Below are minimum direct gap and mean nearest-neighbour distance of 10 crystals with the cubic perovskite structure. All values come from MS2 calculations run in GPAW 26.7.0.

```
crystal  minimum direct gap (eV)  mean nearest-neighbour distance (Å)
SrGeO3                     1.000                                 2.07
KZnF3                      5.884                                 2.20
SrSnO3                     2.677                                 2.20
NaCaF3                     5.518                                 2.39
CaHfO3                     4.337                                 2.21
BaLiF3                     6.996                                 2.16
KMgF3                      8.077                                 2.16
HfPbO3                     2.447                                 2.23
KCdF3                      5.184                                 2.38
SrSiO3                     3.919                                 1.99
```

Across these entries the minimum direct gap and the mean nearest-neighbour distance vary without a clear pattern between them. Replacing one element by the next one down its group moves the minimum direct gap up at some steps and down at others: SrSiO3 3.919 eV, SrGeO3 1.000 eV, SrSnO3 2.677 eV. KMgF3 has the largest minimum direct gap (8.077 eV), SrGeO3 the smallest (1.000 eV).